## Calculated electron affinity, ionisation energy, band gap and mean nearest-neighbour distance of sheets that contain bismuth

The table holds calculated electron affinity, ionisation energy, band gap and mean nearest-neighbour distance for 11 sheets that contain bismuth. The method was PBEsol, and the program was VASP.

\begin{tabular}{lrrrr}
\hline
crystal & electron affinity (eV) & ionisation energy (eV) & band gap (eV) & mean nearest-neighbour distance (Å) \\
\hline
CuBiCl4 & 4.2 & 4.967 & 0.77 & 2.586 \\
BiSb3S6 & 5.2 & 5.854 & 0.65 & 2.652 \\
CdBi2S4 & 5.1 & 6.188 & 1.06 & 2.709 \\
BiSb3Te2Se2S2 & 4.6 & 5.177 & 0.58 & 2.743 \\
Bi2Sb4Se9 & 5.0 & 5.503 & 0.53 & 2.822 \\
CdBi2Se4 & 5.0 & 5.753 & 0.72 & 2.826 \\
Bi6TeSe3S5 & 5.1 & 5.969 & 0.91 & 2.829 \\
BiAsTe2Se & 4.6 & 5.044 & 0.46 & 2.841 \\
Bi2Sb2TeSe5 & 5.0 & 5.610 & 0.60 & 2.860 \\
Bi6Te6SeS2 & 4.6 & 5.431 & 0.86 & 3.008 \\
CdBi2Te4 & 4.4 & 5.232 & 0.80 & 3.019 \\
\hline
\end{tabular}

As a rule, the electron affinity is larger in the crystals whose ionisation energy is higher. The rule is not strict. Compare CdBi2Te4 and BiAsTe2Se. The ionisation energy is higher for CdBi2Te4, 5.232 eV against 5.044 eV. Still, the electron affinity of CdBi2Te4 is smaller, 4.4 eV against 4.6 eV. Take the 5 crystals that contain sulfur. Their ionisation energy is 5.724 eV on average. The remaining crystals average 5.351 eV. Of all the crystals, CdBi2S4 has the highest ionisation energy. It is 6.188 eV. At the other end stands CuBiCl4, with 4.967 eV.